Below are volume per atom and density of 7 crystals that contain nitrogen. None of the values is measured. They were computed in UPET 0.3.1 with PET-OMat-S. Mean atomic mass comes from the chemical formula, not from the calculations.

| crystal | volume per atom (Å³) | density (g/cm³) | mean atomic mass (u) |
|---|---|---|---|
| TiW5N6 (P-31m) | 10.11 | 14.384 | 88 |
| Ti5NbC3N3 (Cm) | 10.16 | 5.589 | 34 |
| TaRuN2 (P6_3/mmc) | 10.37 | 12.410 | 78 |
| Hf2RuSiN4 (Pmmm) | 10.69 | 10.523 | 68 |
| YSc8Ga2BiN12 (C2/m) | 12.12 | 5.508 | 40 |
| YSc2GaN4 (Pmm2) | 12.13 | 5.213 | 38 |
| Ta6CN2 (P312) | 13.62 | 15.253 | 125 |

Ta6CN2 has the highest density in the table: 15.253 g/cm³. YSc2GaN4 has the lowest: 5.213 g/cm³. The density and the mean atomic mass tend to rise together. Crystals with a higher density mostly have a higher mean atomic mass. Compare Ti5NbC3N3 with YSc8Ga2BiN12. The density of Ti5NbC3N3 is higher, at 5.589 g/cm³ against 5.508 g/cm³. The mean atomic mass of Ti5NbC3N3 is lower, at 34 u against 40 u. This breaks the trend.

Whether each crystal can be made is not shown here. Some are purely hypothetical.